# Crystals of three elements: Fermi velocity and density of states near the Fermi level

This table brings together 7 crystals of three elements and their Fermi velocity and density of states near the Fermi level. The numbers come from LDA (VWN) calculations run in FLEUR. For the geometry, we relied on structures that had already been relaxed with rev-vdW-DF2. Unlike the other columns, the mean atomic mass needs no calculation: it comes straight from the formula.

```
crystal	mean atomic mass (u)	mean Fermi velocity (×10⁵ m/s)	DOS within 0.2 eV of the Fermi level (states/eV per atom)
SiPbN2 (P-6m2)	66	4.42	0.61
ZnSnTe2 (P4mm)	110	5.96	0.41
ZnGeN2 (P-6m2)	42	3.18	0.41
B2PN (P-3m1)	17	9.71	0.29
TiSeS (P3m1)	53	3.55	0.25
ZnSnS2 (P4mm)	62	4.33	0.19
CdPbSe2 (P4mm)	119	5.42	0.18
```

Of all the crystals in the table, SiPbN2 has the highest density of states near the Fermi level at 0.61 states/eV per atom, while CdPbSe2 has the lowest density of states near the Fermi level at 0.18 states/eV per atom. For these crystals, the mean atomic mass and the density of states near the Fermi level appear to vary independently of each other. The 3 crystals that contain nitrogen have a mean density of states near the Fermi level of 0.44 states/eV per atom. The others average 0.26 states/eV per atom.